**Results for crystals that contain strontium: transverse speed of sound, Young's modulus and minimum optical phonon frequency**

Below are the calculated transverse speed of sound, Young's modulus and minimum optical phonon frequency of 12 crystals that contain strontium. The calculations used SevenNet-l3i5 as implemented in SevenNet.

```
crystal             transverse speed of sound (km/s)  Young's modulus (GPa)  min. optical phonon at Γ (cm⁻¹)
SrNb2C2 (P2/m)                                  1.92                  57.06                             72.9
SrNb2PbO6 (P4/mmm)                              3.03                 169.27                             34.5
BaSr2Ru3O9 (Cmmm)                               3.08                 164.37                            -93.0
Sr2HfPbO6 (Fm-3m)                               3.01                 170.86                           -173.6
SrCaHf2O6 (Imm2)                                3.48                 219.30                             51.2
Sr3FeWO7 (I4mm)                                 3.06                 143.52                             59.6
Ba2SrHf3O9 (P-3m1)                              3.51                 242.16                            -45.2
Sr2HfRuO6 (C2/m)                                2.81                 147.51                             55.4
Ba2SrNb3O9 (Cmmm)                               3.47                 193.93                             59.0
SrCa2F6 (P-3m1)                                 3.10                  87.48                             89.8
SrCa2Sb2 (P-3m1)                                1.75                  30.68                             62.9
SrHfAl2O6 (P4/mmm)                              4.12                 286.96                           -210.3
```

In most pairs of crystals, the one with the higher minimum optical phonon frequency has the lower Young's modulus. The tendency does not hold for SrCaHf2O6 and BaSr2Ru3O9. Although the minimum optical phonon frequency of SrCaHf2O6 is higher (51.2 cm⁻¹ compared with -93.0 cm⁻¹), its Young's modulus of 219.30 GPa is higher than the 164.37 GPa of BaSr2Ru3O9.

Here, too, the tendency does not hold. For Ba2SrHf3O9, the minimum optical phonon frequency is higher than for Sr2HfPbO6 (-45.2 cm⁻¹ and -173.6 cm⁻¹), whereas the Young's modulus is higher (242.16 GPa and 170.86 GPa). The mean minimum optical phonon frequency is -64.5 cm⁻¹ for the 5 crystals that contain hafnium and 40.8 cm⁻¹ for all other entries. Of all the entries, SrCa2F6 reaches the highest minimum optical phonon frequency and SrHfAl2O6 the lowest, with 89.8 cm⁻¹ and -210.3 cm⁻¹ respectively. A negative entry in the phonon frequency table marks an imaginary mode. Where such a mode appears, the structure is not stable in this form.